The table below holds the distance to the site's neighbours and change in volume per atom for 18 point defects in crystals that contain germanium. All values are computed with PBE in GPAW 26.7.0.

| crystal | crystal structure | defect | mean distance to neighbours (Å) | change in volume (%) |
|---|---|---|---|---|
| GePb | zinc blende | Sb-doped, cell of 32 atoms | 2.98 | 1.85 |
| WGe2 | I4/mmm | 20% Ta | 2.76 | 1.27 |
| SiGe3 | R3m | Bi-doped, cell of 28 atoms | 2.74 | 3.54 |
| Si5Ge6Sn | Pmm2 | Sb-doped, cell of 24 atoms | 2.72 | 2.56 |
| Si7Ge9 | P3m1 | Sb-doped, cell of 48 atoms | 2.65 | 1.60 |
| BaAlGe | P-6m2 | Ga-doped, +2.25% biaxial strain in the (0001) plane, cell of 24 atoms | 2.60 | -0.18 |
| PtGe2 | Pnnm | 12.5% Ga, +1% biaxial strain in the (100) plane | 2.59 | 0.47 |
| SiGe4Sn | P3m1 | As-doped, cell of 36 atoms | 2.57 | 0.76 |
| Si11Ge | P3m1 | Mg-doped, cell of 48 atoms | 2.57 | 1.06 |
| Ge | P6_3/mmc | As-doped, cell of 32 atoms | 2.56 | 0.76 |
| Si6Ge5C | Pmm2 | In-doped, cell of 24 atoms | 2.54 | 2.79 |
| SiGe2 | Cmcm | As-doped, cell of 24 atoms | 2.51 | 1.43 |
| Si3Ge | Fmm2 | 8.33% P | 2.40 | -0.69 |
| Si3Ge3C2 | R3m | Ga-doped, cell of 32 atoms | 2.28 | 0.88 |
| Si7GeSn2 | Cm | 14.3% B | 2.19 | -8.38 |
| SiGe5 | Imm2 | 20% B | 2.15 | -3.00 |
| Ge3C | Cm | 11.1% Al | 2.00 | -1.79 |
| Si4GeC3 | I-42m | N-doped, cell of 32 atoms | 1.99 | -0.57 |

I see a tendency for crystals with a larger change in volume per atom to have a larger distance to the site's neighbours too, with some exceptions. Compare As-doped SiGe2 with Ga-doped BaAlGe. With 1.43 % against -0.18 %, As-doped SiGe2 has a larger change in volume per atom, yet its distance to the site's neighbours of 2.51 Å is smaller than the 2.60 Å of Ga-doped BaAlGe.

I see the same kind of exception for In-doped Si6Ge5C and WGe2 with 20% Ta. With 2.79 %, In-doped Si6Ge5C has a larger change in volume per atom than WGe2 with 20% Ta with 1.27 %, but its distance to the site's neighbours of 2.54 Å is smaller than the 2.76 Å of WGe2 with 20% Ta. The mean distance to the site's neighbours comes to 2.20 Å over the 4 crystals that contain carbon, and to 2.57 Å over all others. Of all the crystals here, Sb-doped GePb has the largest distance to the site's neighbours (2.98 Å) and N-doped Si4GeC3 the smallest distance to the site's neighbours (1.99 Å).